Listed are 9 crystals of three elements. For each, mean nearest-neighbour distance, density and formation energy were calculated with PET-OMat-S, using UPET.

```
crystal,structure,mean nearest-neighbour distance (Å),density (g/cm³),formation energy (eV/atom)
ZrTaC2,P-3m1,2.2784,10.18,-0.79
TiPdGe2,Pmn2_1,2.5921,7.58,-0.38
Al3Co4Si,R3,2.3379,6.09,-0.49
TiVN2,R-3m,2.0900,5.73,-1.40
Pd4SeS7,R3,2.2292,5.62,-0.23
Ti2CS,P6_3/mmc,2.2481,4.64,-1.28
Mg2TeS,R-3m,2.7597,3.91,-1.04
Si6Ge5C,P1,2.2030,3.86,0.12
MgZn2S3,Cc,2.3739,3.29,-1.01
```

There is no evident relation between formation energy and mean nearest-neighbour distance among these crystals. The largest value of mean nearest-neighbour distance belongs to Mg2TeS (2.7597 Å), the smallest to TiVN2 (2.0900 Å).